## Results for crystals of the CsCl type: Poisson's ratio, Young's modulus and lattice parameter a

The table lists the Poisson's ratio, Young's modulus and lattice parameter a of 8 crystals of the CsCl type, calculated with PET-OMat-S in UPET.

| crystal | Poisson's ratio | Young's modulus (GPa) | a (Å) |
|---|---|---|---|
| LuHg | 0.311 | 78 | 3.65 |
| ZrNi | 0.434 | 52 | 3.21 |
| ZnAu | 0.422 | 51 | 3.19 |
| ZnAg | 0.390 | 57 | 3.18 |
| WMo | 0.289 | 345 | 3.17 |
| TiNi | 0.401 | 91 | 3.00 |
| ZnCu | 0.369 | 90 | 2.96 |
| ZnCo | 0.337 | 149 | 2.88 |

- WMo has the highest Young's modulus in the table, 345 GPa, and ZnAu the lowest, 51 GPa.
- Sorting by Poisson's ratio shows a tendency: a higher Poisson's ratio is usually paired with a lower Young's modulus.
- One exception is TiNi against LuHg: TiNi has the higher Poisson's ratio (0.401 against 0.311), yet its Young's modulus is higher (91 GPa against 78 GPa).